Calculated defect formation energy and outward shift of the neighbours of point defects in crystals that contain palladium

For 18 point defects in crystals that contain palladium, the table gives the defect formation energy and outward shift of the neighbours as calculated with PET-OMat-S in UPET.

```
crystal   crystal structure                                                                                  defect  defect formation energy (eV)  mean outward shift of neighbours (Å)
ZnPd2                  Pnma                                              Pd vacancy (site 1 of 2), cell of 23 atoms                          1.28                                 −0.05
Pd2Si                 P-62m                                              Si vacancy (site 2 of 2), cell of 26 atoms                          0.27                                 −0.04
FePd3            Cu3Au type                                                     Fe-on-Pd antisite, cell of 32 atoms                          0.58                                 −0.04
Al3Pd2                 C2/m  Al vacancy (11-fold site), −1.5% biaxial strain in the (11-20) plane, cell of 29 atoms                          2.13                                 −0.03
Mg3Cu8Pd              P-4m2                                             Cu vacancy (12-fold site), cell of 23 atoms                          0.91                                 −0.03
LiGaPd2             Heusler                                                            Ga vacancy, cell of 31 atoms                          2.29                                 −0.02
CdPd5Se              P4/mmm                                                     Se-on-Cd antisite, cell of 28 atoms                          1.25                                 −0.01
PdPtSi2              Pmn2_1                                                     Pd-on-Pt antisite, cell of 32 atoms                          0.31                                 −0.01
Co5Pd                    Cm                                              Co vacancy (site 4 of 5), cell of 35 atoms                          1.79                                  0.00
MnPd2                  Pnma                                       Mn-on-Pd antisite (site 1 of 2), cell of 24 atoms                          0.50                                  0.00
Pd3Pt            Cu3Au type                                                     Pt-on-Pd antisite, cell of 32 atoms                          0.09                                  0.00
PdPtGe                   Pm                                              Pt vacancy (site 1 of 3), cell of 26 atoms                          0.57                                  0.01
SrPd3O4               Pm-3n                                                            Sr vacancy, cell of 31 atoms                          6.38                                  0.03
BaPd2TeC               P4mm                                                            Te vacancy, cell of 29 atoms                          0.49                                  0.04
FePd              NiAs type                                                     Pd-on-Fe antisite, cell of 36 atoms                         −0.37                                  0.04
Pd3PtGe4                 Pm                                                     Ge-on-Pt antisite, cell of 32 atoms                          2.20                                  0.05
PdSe2                  Pa-3                                                            Pd vacancy, cell of 23 atoms                         −0.07                                  0.08
PdSnS                Pca2_1                                                      S-on-Pd antisite, cell of 24 atoms                          1.23                                  0.17
```

With 0.17 Å, the S-on-Pd antisite in PdSnS has the largest outward shift of the neighbours of all, while the outward shift of the neighbours of the Pd vacancy in ZnPd2, −0.05 Å, is the smallest in the table. In this table, the defect formation energy and the outward shift of the neighbours are not related in any clear way. A nearly equal defect formation energy, 1.25 eV for the Se-on-Cd antisite in CdPd5Se and 1.23 eV for the S-on-Pd antisite in PdSnS, does not mean a similar outward shift of the neighbours. The values are −0.01 Å and 0.17 Å. The defects carry no charge, and atoms removed or added are exchanged with the pure elements.